# Computed work function and surface energy for films that contain aluminium

The table below lists work function and surface energy for 14 films that contain aluminium, calculated with PBEsol in VASP 6.6.1.

```
crystal            crystal structure    film  work function (eV)  surface energy (J/m²)
Al6CoCu2Ag(11-20)               P3m1   4.1 Å                 4.6                    1.4
AlGaCu(110)             half-Heusler   6.1 Å                 4.5                    1.3
HfAl2(10-10)                P6_3/mmc   9.0 Å                 4.0                    1.9
TaAl3(100)                    I4/mmm   3.8 Å                 4.3                    2.2
Al3Cu2Ir(010)                   Cmmm   6.3 Å                 4.8                    1.4
Al4NiIr2Ru(10-10)               R-3m   6.0 Å                 4.7                    2.5
Al3Ni2Rh(001)                   C2/m   6.2 Å                 4.9                    1.7
Al3Rh(111)                Cu3Au type   6.7 Å                 4.5                    0.9
Ti3Al(0001)                 P6_3/mmc   4.6 Å                 4.3                    2.1
Al2Ga(100)                      C2/m  21.1 Å                 4.1                    0.8
Al3NiPtRh(110)                  P4mm   6.2 Å                 4.9                    1.7
AlNi(110)                  CsCl type  18.2 Å                 4.8                    1.8
Li2AlGa2As(11-20)               P3m1   6.4 Å                 4.2                    0.7
MnAl(110)                     P4/mmm   3.9 Å                 4.6                    2.1
```

For the 4 entries that contain nickel, the average work function comes to 4.8 eV, and for the remainder to 4.4 eV. Surface energy and work function show no clear relation in this table.